Calculated mean nearest-neighbour distance and minimum direct gap of crystals of three elements

For this report I calculated the mean nearest-neighbour distance and minimum direct gap of 11 crystals of three elements with rev-vdW-DF2, using VASP, and the results are collected in the table. Unlike the other columns, the mean atomic mass comes from the formula and not from the calculations.

| crystal | structure | mean nearest-neighbour distance (Å) | minimum direct gap (eV) | mean atomic mass (u) |
|---|---|---|---|---|
| WTeS | R3m | 2.535 | 1.47 | 114 |
| Ga3InTe4 | P3m1 | 2.642 | 0.16 | 104 |
| CrHg2O4 | C2/c | 1.813 | 1.21 | 74 |
| W3MoO8 | Imm2 | 2.043 | 1.33 | 65 |
| GaInS2 | Cm | 2.418 | 1.69 | 62 |
| SnPS3 | R-3 | 2.227 | 1.58 | 49 |
| AlB5As6 | Pm | 2.108 | 0.66 | 44 |
| WMo3O12 | Pm | 1.778 | 2.24 | 41 |
| GaH2N | P3m1 | 1.304 | 3.30 | 21 |
| ScHO2 | R-3m | 1.444 | 4.37 | 19 |
| AlB5N6 | Pm | 1.468 | 2.49 | 14 |

Of all the crystals in the table, Ga3InTe4 has the largest mean nearest-neighbour distance (2.642 Å) and GaH2N the smallest (1.304 Å). In general I found that a higher mean atomic mass goes together with a larger mean nearest-neighbour distance, but not in every case. For CrHg2O4 and SnPS3, the relation is reversed. The mean atomic mass of CrHg2O4 is higher (74 u against 49 u), but its mean nearest-neighbour distance is smaller (1.813 Å against 2.227 Å).